Point defects in crystals that contain silicon, computed maximum atomic spin moment, distance to the site's neighbours and change in volume per atom

The table holds calculated maximum atomic spin moment, distance to the site's neighbours and change in volume per atom of 10 point defects in crystals that contain silicon. Method: r2SCAN. Program: VASP 6.6.1.

| crystal | crystal structure | defect | max. spin moment of an atom (μB) | mean distance to neighbours (Å) | change in volume (%) |
|---|---|---|---|---|---|
| Si | diamond | F-doped, cell of 32 atoms | 0.24 | 2.5291 | −1.004 |
| Si5SnN8 | Pm | O-doped, cell of 28 atoms | 0.20 | 1.6506 | −0.841 |
| WSi2 | I4/mmm | 10% Fe | 3.13 | 2.6216 | 0.798 |
| SiC | zinc blende | Mg-doped, cell of 54 atoms | 0.20 | 2.0969 | 1.293 |
| Na2CdSiO4 | C222_1 | Ga-doped, cell of 32 atoms | 0.16 | 1.8450 | 1.358 |
| SiGe2Sn3N8 | Pm | 12.5% C | 0.41 | 1.9304 | 1.810 |
| LaNbSi2O8 | I-4m2 | In-doped, cell of 48 atoms | 0.06 | 2.0264 | 2.589 |
| SiGeN2O | Cc | 16.7% Ga | 0.15 | 1.8706 | 2.766 |
| CoSi | CsCl type | 12.5% Zn | 0.76 | 2.4777 | 2.830 |
| HfSiO4 | I4_1/amd | Br-doped, cell of 36 atoms | 0.24 | 2.4385 | 4.076 |

The maximum atomic spin moment is largest for WSi2 with 10% Fe (3.13 μB) and smallest for In-doped LaNbSi2O8 (0.06 μB). Crystals with a larger distance to the site's neighbours mostly have a larger maximum atomic spin moment as well. In-doped LaNbSi2O8 and O-doped Si5SnN8 break the trend. The distance to the site's neighbours is larger for In-doped LaNbSi2O8 (2.0264 Å) than for O-doped Si5SnN8 (1.6506 Å). The maximum atomic spin moment is smaller for In-doped LaNbSi2O8 (0.06 μB) than for O-doped Si5SnN8 (0.20 μB). A further exception follows. Mg-doped SiC has a larger distance to the site's neighbours than SiGe2Sn3N8 with 12.5% C (2.0969 Å against 1.9304 Å). Its maximum atomic spin moment is smaller (0.20 μB against 0.41 μB).